Comparing crystals of space group P4/nmm that contain fluorine by density, lattice parameter a, minimum optical phonon frequency and maximum zone-centre phonon frequency without LO shift

Using UPET 0.3.1 and PET-OMAD-S, we calculated the density, lattice parameter a, minimum optical phonon frequency and maximum zone-centre phonon frequency without LO shift for 17 crystals of space group P4/nmm that contain fluorine, and the table shows the results.

| crystal | density (g/cm³) | a (Å) | min. optical phonon at Γ (cm⁻¹) | max. phonon at Γ, no LO shift (cm⁻¹) |
|---|---|---|---|---|
| BaAgTeF | 6.767 | 4.4979 | 34.0 | 225.66 |
| BaIF | 5.601 | 4.6094 | 60.4 | 234.23 |
| PbIF | 7.392 | 4.1590 | 38.2 | 252.89 |
| SrZnSbF | 5.772 | 4.2637 | 53.0 | 253.83 |
| PbBrF | 7.808 | 4.1486 | 42.2 | 254.08 |
| BaBrF | 5.305 | 4.4721 | 70.8 | 254.99 |
| BaZnAsF | 5.909 | 4.2022 | 68.5 | 263.10 |
| BaAuSF | 7.978 | 4.1908 | -100.5 | 272.72 |
| BaAgSF | 6.068 | 4.1989 | 47.2 | 277.28 |
| PbClF | 7.293 | 4.0707 | 45.3 | 280.64 |
| SrIF | 4.923 | 4.1965 | 54.5 | 280.79 |
| SrZnAsF | 5.496 | 4.0702 | 72.7 | 285.46 |
| BaCuSF | 5.699 | 4.0461 | 54.9 | 287.12 |
| SrCuSeF | 5.894 | 4.0143 | 52.3 | 296.02 |
| CaZnAsF | 4.897 | 3.9463 | 80.1 | 302.39 |
| SrClF | 4.091 | 4.0852 | 104.5 | 305.45 |
| CaClF | 3.141 | 3.8448 | 140.8 | 335.09 |

BaIF has the largest lattice parameter a in the table, at 4.6094 Å, and CaClF the smallest, at 3.8448 Å. There is a clear tendency here for a larger lattice parameter a to come with a lower maximum zone-centre phonon frequency without LO shift. The trend does not hold for BaZnAsF and PbIF. With 4.2022 Å against 4.1590 Å, BaZnAsF is the one whose lattice parameter a is larger, but its maximum zone-centre phonon frequency without LO shift is higher (263.10 cm⁻¹ against 252.89 cm⁻¹).

Some entries in this phonon table carry a minus sign. These are imaginary frequencies, written as negative values, and they tell us that the structure is not stable in this form.